Crystals of three elements compared by bulk modulus and elastic constant C11

What follows is a table of 10 crystals of three elements. For each, the bulk modulus and elastic constant C11 come from calculations with PET-OMat-S, carried out in UPET 0.3.1.

```
crystal          structure  bulk modulus (GPa)  C11 (GPa)
NaZnH3    cubic perovskite                  49       77.5
In4As3P               P3m1                  50       86.4
MnNiTe2               R-3m                  54       92.4
LaInGe               P-6m2                  57       85.8
La2Ni2Sn            P4/mbm                  67       83.2
TiGa2Ag             P4/mmm                 103      154.6
Mg3BN3              P4/mmm                 111      243.6
AlIn3N4              P-43m                 135      191.5
MnFe2Ni3            P4/mmm                 154      274.5
Ni4PdPt2               R3m                 204      337.8
```

The bulk modulus ranges from 49 GPa for NaZnH3 up to 204 GPa for Ni4PdPt2. There is a general tendency in the table for a higher bulk modulus to go along with a higher elastic constant C11. Compare La2Ni2Sn and In4As3P: the bulk modulus is higher for La2Ni2Sn (67 GPa, against 50 GPa), while the elastic constant C11 is lower (83.2 GPa, against 86.4 GPa).